Crystals of three elements: minimum direct gaps

For 14 crystals of three elements, the minimum direct gaps were calculated at the LDA level using CP2K 2026.2. The results are collected in the following table. Before the calculations, each structure was relaxed using r2SCAN. The mean atomic mass follows from the formula alone and is not computed.

| crystal | structure | mean atomic mass (u) | minimum direct gap (eV) |
|---|---|---|---|
| CaCO3 | Ama2 | 20 | 4.85 |
| Si5GeN8 | Pm | 23 | 4.20 |
| CdTiO3 | R-3 | 42 | 2.96 |
| GaAlN2 | R3m | 31 | 2.75 |
| Mg3Se2S | P3m1 | 44 | 2.32 |
| AlCuS2 | I-42d | 39 | 1.63 |
| FeOF | Pmn2_1 | 30 | 0.99 |
| La4NiO8 | Cmmm | 57 | 0.61 |
| AlInAs2 | Pmn2_1 | 73 | 0.47 |
| Y2CdSe4 | spinel | 87 | 0.39 |
| Mg6Te5Se | Cmmm | 72 | 0.38 |
| MgHg7O8 | Cm | 97 | 0.27 |
| Zn7CdO8 | P3m1 | 44 | 0.17 |
| Sc2GeTe4 | I-4m2 | 96 | 0.15 |

The minimum direct gap and the mean atomic mass tend to run in opposite directions: where the minimum direct gap is larger, the mean atomic mass is usually lower. The trend does not hold for every pair. AlInAs2 has the larger minimum direct gap (0.47 eV against 0.17 eV), yet its mean atomic mass is higher than that of Zn7CdO8 (73 u against 44 u). Of all entries, CaCO3 has the largest minimum direct gap (4.85 eV) and Sc2GeTe4 the smallest (0.15 eV).